Computed elastic constant C12, Young's modulus and minimum optical phonon frequency of crystals of space group R3m

Below are 17 crystals of space group R3m with their elastic constant C12, Young's modulus and minimum optical phonon frequency. Each value was calculated in the unnamed plane-wave code with PBEsol.

```
crystal	C12 (GPa)	Young's modulus (GPa)	min. optical phonon at Γ (cm⁻¹)
Cs2TiBr3Cl3	7.24	15.38	39
Al2GaInSb4	31.89	67.91	31
MgGaInSe4	36.86	42.88	31
In4SbAs2P	37.98	63.70	29
AlGa2In2As5	40.43	84.89	34
Al4GaAs5	45.10	101.62	47
Al2Ga3SbP4	48.18	102.44	40
Zn4CdSe2S3	51.78	71.92	34
Zn4CdS5	51.91	78.26	38
Zn3Be2SeS4	55.35	101.70	47
HfTiC	74.78	206.48	213
GaAlN2	93.56	211.15	176
NbAlC	104.12	329.75	266
YSc3InN5	108.12	315.22	90
AlGa3InN5	108.95	229.78	70
MgZn4O5	111.70	111.87	56
HfVN2	163.88	188.77	126
```

The table shows a trend. Where the Young's modulus is higher, the elastic constant C12 is mostly higher. NbAlC is an exception. Its Young's modulus is higher than that of HfVN2 (329.75 GPa against 188.77 GPa). Yet its elastic constant C12 is lower: 104.12 GPa against 163.88 GPa. GaAlN2 and MgZn4O5 also break the trend. Young's modulus: 211.15 GPa for GaAlN2, 111.87 GPa for MgZn4O5. Elastic constant C12: 93.56 GPa for GaAlN2, 111.70 GPa for MgZn4O5. So GaAlN2 has the higher Young's modulus but the lower elastic constant C12. Among these crystals, the elastic constant C12 of HfVN2 is highest, at 163.88 GPa. The elastic constant C12 of Cs2TiBr3Cl3 is lowest, at 7.24 GPa. The calculations cannot tell whether each crystal can be made. Some of them are known only from calculations.